# Calculated volume per atom and formation energy of crystals of three elements

The following table presents calculated values of the volume per atom and formation energy for 10 crystals of three elements. The calculations were performed in the unnamed code with r2SCAN.

| crystal | structure | volume per atom (Å³) | formation energy (eV/atom) |
|---|---|---|---|
| Y4ScAs5 | I4/m | 23.9 | -1.78 |
| Th2MnN3 | Immm | 14.5 | -1.56 |
| Ti3Co2Si3 | Cmcm | 13.4 | -0.75 |
| Ga2HgS4 | P-42m | 22.9 | -0.68 |
| RbGaTe2 | P6_3/mmc | 32.7 | -0.58 |
| TiSiGe | C2/c | 14.9 | -0.44 |
| ZrVRu | P-62m | 16.7 | -0.19 |
| MgAl3B8 | C2/m | 8.6 | -0.11 |
| Al2GaIn | Pm | 19.2 | 0.16 |
| CoAs6Te2 | P-62m | 21.5 | 0.37 |

Among these crystals, the volume per atom is largest for RbGaTe2 (32.7 Å³) and smallest for MgAl3B8 (8.6 Å³). Within this table, the volume per atom and the formation energy show no clear relation to each other. Averaged over the 3 crystals that contain gallium, the volume per atom is 24.9 Å³. For the others, the mean is 16.2 Å³.